**Calculated densities of crystals that contain hydrogen**

I calculated the densities of 13 crystals that contain hydrogen with PBE in VASP 6.6.1 and list the results in the table below. Note on the mass column: these values follow from the formulas and were not computed.

| crystal | mean atomic mass (u) | density (g/cm³) |
|---|---|---|
| K3H (P6/mmm) | 29.58 | 0.8 |
| NaH3 (R-3m) | 6.50 | 1.0 |
| Al3H8 (P-3m1) | 8.09 | 1.4 |
| Ca2H3 (P-3m1) | 16.64 | 1.9 |
| GaH3 (P6_3/mmc) | 18.19 | 2.6 |
| CuH3 (P1) | 16.64 | 3.3 |
| NaRhH6 (Pm-3) | 16.49 | 3.5 |
| InH2F3 (P3m1) | 28.97 | 4.1 |
| SnH2 (Fm-3m) | 40.24 | 4.3 |
| MoH3 (I4/mmm) | 24.74 | 7.1 |
| RhH2 (rutile) | 34.98 | 7.7 |
| HfH5 (P-62m) | 30.59 | 8.0 |
| Hf2H (R-3m) | 119.33 | 12.2 |

In general, the density is higher where the mean atomic mass is higher, although the trend is not strict. An exception is found for K3H and NaRhH6: the mean atomic mass of K3H is higher (29.58 u against 16.49 u), yet its density is lower (0.8 g/cm³ against 3.5 g/cm³). The lower density of K3H compared with NaRhH6 comes from its larger volume per atom, 64.0 Å³ against 7.8 Å³. Density equals the mean atomic mass over the volume per atom, so the extra room outweighs the heavier atoms of K3H. I find the highest density for Hf2H and the lowest for K3H, at 12.2 g/cm³ and 0.8 g/cm³ respectively.